The table lists minimum direct gap, mean nearest-neighbour distance and effective hole mass for 8 crystals that contain germanium, calculated with PBEsol in VASP 6.6.1.

```
crystal           minimum direct gap (eV)  mean nearest-neighbour distance (Å)  hole mass (mₑ)
ZrSiGe2O6 (Pmm2)                    2.233                               1.8619           0.579
Zr2HfGeS8 (C222)                    0.528                               2.4385           0.665
GeAsO3 (Fm-3m)                      0.783                               2.0385           0.977
Ge2SnO4 (Pbam)                      1.920                               1.9955           1.074
Al2GeSnO6 (R3)                      1.907                               1.9386           1.553
Si4GePbN8 (Pm)                      1.643                               1.7814           1.585
In2Ge2O7 (Fd-3m)                    1.381                               1.9533           1.817
ZnCdGe2O6 (R3)                      2.041                               1.9314           1.855
```

Crystals with a larger mean nearest-neighbour distance mostly have a smaller minimum direct gap. Ge2SnO4 and Si4GePbN8 go against this: Ge2SnO4 has the larger mean nearest-neighbour distance (1.9955 Å against 1.7814 Å), yet its minimum direct gap is larger, 1.920 eV against 1.643 eV. The mean nearest-neighbour distance is largest for Zr2HfGeS8 at 2.4385 Å and smallest for Si4GePbN8 at 1.7814 Å.